**Calculated band gap and surface energy for films that contain sulfur**

For 10 films that contain sulfur we calculated the band gap and surface energy with PBEsol, using PySCF, and the results are collected in the following table.

```
crystal,crystal structure,film,band gap (eV),surface energy (J/m²)
Li2S(111),antifluorite,9.9 Å,3.68,0.42
Cd2SeS(11-20),P3m1,4.2 Å,2.34,0.31
Cd2HgSeS2(11-20),P3m1,4.2 Å,1.85,0.29
CdPbS2(100),Pmn2_1,3.9 Å,1.36,0.30
In2TeS(100),Pmn2_1,8.4 Å,0.88,0.32
EuS(001),rock salt,5.7 Å,0.00,0.47
PdSnS(010),Pca2_1,12.2 Å,0.00,1.14
LaS(001),rock salt,14.5 Å,0.00,0.65
NbS2(001),I4_1/amd,9.5 Å,0.00,0.62
ReTeS(001),F-43m,10.0 Å,0.00,0.66
```

- As a rule of thumb for this table, the surface energy is lower in crystals whose band gap is larger.
- Li2S(111) and CdPbS2(100) go against this. Although Li2S(111) has the larger band gap of the two, 3.68 eV against 1.36 eV, its surface energy is higher, 0.42 J/m² against 0.30 J/m².
- Averaged over the 3 crystals that contain cadmium, the surface energy is 0.30 J/m². For the rest it is 0.61 J/m².